**Calculated distance to the site's neighbours, maximum gap near the Fermi level, substitution energy and change in volume per atom for chlorine-doped crystals**

This page collects calculated distance to the site's neighbours, maximum gap near the Fermi level, substitution energy and change in volume per atom for 8 chlorine-doped crystals. The calculations used PBE in VASP.

```
crystal   crystal structure                      defect  mean distance to neighbours (Å)  max. gap near the Fermi level (eV)  substitution energy (eV)  change in volume (%)
La2Zr2O7              Fd-3m  Cl-doped, cell of 44 atoms                            2.696                               3.492                      6.29                   4.1
Mg2SeS                 P3m1  Cl-doped, cell of 32 atoms                            2.656                               2.441                      1.23                   1.0
Zn3SeS2                  Cm  Cl-doped, cell of 36 atoms                            2.603                               1.629                      1.22                   1.3
FeS2                   Pnnm  Cl-doped, cell of 24 atoms                            2.375                               0.341                      1.18                   1.8
CsLaS2                 R-3m  Cl-doped, cell of 28 atoms                            3.114                               2.540                      0.29                  -0.3
CdTe            zinc blende  Cl-doped, cell of 32 atoms                            2.934                               0.525                      0.23                   0.3
MgHgS2                  R3m  Cl-doped, cell of 28 atoms                            2.868                               0.554                      0.16                   2.9
Cs4SnS4               P-43m  Cl-doped, cell of 36 atoms                            3.445                               0.934                     -0.87                   4.2
```

In these crystals, substitution energy and change in volume per atom do not appear to be related in any clear way. The change in volume per atom ranges from -0.3 % for Cl-doped CsLaS2 to 4.2 % for Cl-doped Cs4SnS4. All defects here carry no charge. The energies assume atoms are exchanged with the pure elements.